Below are 8 crystals that contain bismuth with their bulk modulus, Poisson's ratio and maximum zone-centre phonon frequency without LO shift, all computed with PET-OMAD-S+D3(BJ) using UPET. Whether each of these crystals can actually be made is not settled by such calculations, and some are purely hypothetical.

```
crystal      structure  bulk modulus (GPa)  Poisson's ratio  max. phonon at Γ, no LO shift (cm⁻¹)
BiSbTe2S           R3m                  49             0.29                                 207.8
Bi4Te3S3          C2/m                  42             0.27                                 237.6
Cd3Bi2S2Cl8       C2/m                  36             0.34                                 354.7
AlInBiP             Pm                  56             0.34                                 379.1
Zn3Bi2S2Cl8       C2/m                  39             0.32                                 405.6
Li2BiPO6            R3                  84             0.28                                 717.4
GaBiSO6           P312                 166             0.31                                 741.9
GaWBiO6           P312                 141             0.31                                 777.5
```

Crystals with a higher maximum zone-centre phonon frequency without LO shift tend to have a higher bulk modulus. An exception: Cd3Bi2S2Cl8 has a higher maximum zone-centre phonon frequency without LO shift than BiSbTe2S (354.7 cm⁻¹ against 207.8 cm⁻¹), yet its bulk modulus is lower (36 GPa against 49 GPa). The maximum zone-centre phonon frequency without LO shift is highest for GaWBiO6 (777.5 cm⁻¹) and lowest for BiSbTe2S (207.8 cm⁻¹).